### Calculated Debye temperature and lattice parameter c of crystals with the wurtzite structure

In this table, 6 crystals with the wurtzite structure appear with their Debye temperature and lattice parameter c. None of the numbers were measured. All were calculated with revPBE+D3(BJ) in CP2K 2026.2.

```
crystal  elastic Debye temperature (K)  c (Å)
BN                              1935.6  4.189
AlN                              935.7  4.939
GaN                              608.2  5.213
ZnO                              374.0  5.278
InN                              360.2  5.770
AlSb                             287.4  7.105
```

Without a single exception, ranking the crystals by Debye temperature gives the opposite sequence to ranking them by lattice parameter c.